The entries of the following table give the maximum atomic spin moment, gap between filled and empty levels and substitution energy of 10 point defects in crystals that contain scandium, as computed with PBE in the unnamed code.

```
crystal     crystal structure                      defect  max. spin moment of an atom (μB)  gap between filled and empty levels (eV)  substitution energy (eV)
ScInO3                    R3c  Pb-doped, cell of 40 atoms                             0.146                                      0.12                       2.2
ScAl2In3N6               P31m  Hg-doped, cell of 36 atoms                             0.177                                      0.00                       3.3
ScGa2N3                P6_3mc   C-doped, cell of 48 atoms                             0.406                                      0.17                       3.3
ScGaO3                     Cm  Hg-doped, cell of 30 atoms                             0.161                                      0.08                       9.0
LuScAl2O6               P-3m1  Cl-doped, cell of 30 atoms                             0.151                                      0.00                       5.6
ScTaO4                   C2/c  Ti-doped, cell of 24 atoms                             0.681                                      0.20                       2.4
Sc2O3                    R-3c  As-doped, cell of 40 atoms                             0.308                                      0.69                       8.5
ScAlGa4N6                  Cm   C-doped, cell of 36 atoms                             0.416                                      0.69                       4.1
Sc2Si2O7                 C2/m  Ti-doped, cell of 55 atoms                             0.692                                      0.50                       2.4
Sc3GaO6                   R-3  Pb-doped, cell of 40 atoms                             0.155                                      0.15                       7.7
```

- Of the crystals listed, Ti-doped Sc2Si2O7 has the largest maximum atomic spin moment (0.692 μB), while the smallest maximum atomic spin moment belongs to Pb-doped ScInO3 (0.146 μB).
- On the whole, the maximum atomic spin moment follows the gap between filled and empty levels, with crystals of larger gap between filled and empty levels mostly showing a larger maximum atomic spin moment.
- A counterexample is provided by Pb-doped ScInO3, whose gap between filled and empty levels of 0.12 eV is larger than the 0.00 eV of Hg-doped ScAl2In3N6, while its maximum atomic spin moment of 0.146 μB is smaller than that of Hg-doped ScAl2In3N6, which is 0.177 μB.
- As-doped Sc2O3 and Ti-doped ScTaO4 also go against the tendency. Although the gap between filled and empty levels of As-doped Sc2O3 is larger (0.69 eV compared with 0.20 eV for Ti-doped ScTaO4), its maximum atomic spin moment of 0.308 μB is smaller than the 0.681 μB found for Ti-doped ScTaO4.

The energies listed are for neutral defects, where atoms are exchanged with the pure elements.